Formation energy and mean nearest-neighbour distance for a set of crystals of space group Amm2

We report calculated formation energy and mean nearest-neighbour distance for 12 crystals of space group Amm2. Calculations used PBE in VASP.

| crystal | formation energy (eV/atom) | mean nearest-neighbour distance (Å) |
|---|---|---|
| FeCu2Sn | 0.0983 | 2.612 |
| Ni2CuSn | −0.1206 | 2.577 |
| VWSi4 | −0.1340 | 2.565 |
| TiPbSe3 | −0.6880 | 2.498 |
| ZrHf3As3C | −0.9133 | 2.487 |
| Ca2Ir2S5O | −1.0171 | 2.350 |
| TaMo2CN2 | −0.5794 | 2.201 |
| Ba2ScTaO6 | −3.1303 | 2.166 |
| Zn3CuO4 | −1.1451 | 1.986 |
| WMoTeO9 | −1.5824 | 1.907 |
| LiTaO3 | −2.6387 | 1.907 |
| TaNbSbAsO10 | −1.8922 | 1.836 |

The mean nearest-neighbour distance ranges from 1.836 Å for TaNbSbAsO10 to 2.612 Å for FeCu2Sn. In most cases the mean nearest-neighbour distance is larger where the formation energy is higher. WMoTeO9 deviates from this trend: its formation energy (−1.5824 eV/atom) exceeds that of Ba2ScTaO6 (−3.1303 eV/atom), yet its mean nearest-neighbour distance (1.907 Å) is smaller than that of Ba2ScTaO6 (2.166 Å).